# Films that contain gallium, calculated mean nearest-neighbour distance, minimum direct gap and surface energy

Calculated mean nearest-neighbour distance, minimum direct gap and surface energy for 13 films that contain gallium. Method PBEsol, program VASP 6.6.1.

| crystal | crystal structure | film | mean nearest-neighbour distance (Å) | minimum direct gap (eV) | surface energy (J/m²) |
|---|---|---|---|---|---|
| Sc3Ga2N5(001) | C2/m | 14.8 Å | 2.05 | 1.0 | 1.91 |
| AlGaO3(11-20) | R3c | 7.3 Å | 1.85 | 2.3 | 1.79 |
| LiGaO2(100) | Pna2_1 | 8.1 Å | 1.81 | 2.0 | 1.36 |
| GaInN2(11-20) | P3m1 | 10.1 Å | 1.96 | 0.7 | 1.36 |
| AlGa3InP5(11-20) | R3m | 5.9 Å | 2.36 | 0.6 | 0.87 |
| Al2Ga3AsP4(010) | Cm | 7.8 Å | 2.34 | 1.4 | 0.87 |
| AlGa2As2P(11-20) | P3m1 | 4.0 Å | 2.35 | 1.8 | 0.63 |
| Ga3As2P(10-10) | P6_3mc | 6.8 Å | 2.37 | 1.1 | 0.62 |
| Ga5InAs6(10-10) | P31m | 12.1 Å | 2.45 | 1.1 | 0.57 |
| AlGaAsN(11-20) | R3m | 5.3 Å | 2.02 | 0.5 | 0.54 |
| Ga3InSbAs3(010) | Cm | 8.3 Å | 2.49 | 1.0 | 0.54 |
| GaInTeS(100) | Pmn2_1 | 6.1 Å | 2.52 | 0.5 | 0.53 |
| Ga2In3As3P2(11-20) | R3m | 4.1 Å | 2.44 | 1.8 | 0.52 |

Crystals with a higher surface energy mostly have a smaller mean nearest-neighbour distance. AlGa3InP5(11-20) vs AlGaAsN(11-20): the surface energy of AlGa3InP5(11-20) is higher (0.87 J/m² vs 0.54 J/m²), its mean nearest-neighbour distance larger (2.36 Å vs 2.02 Å). Contrary to the trend.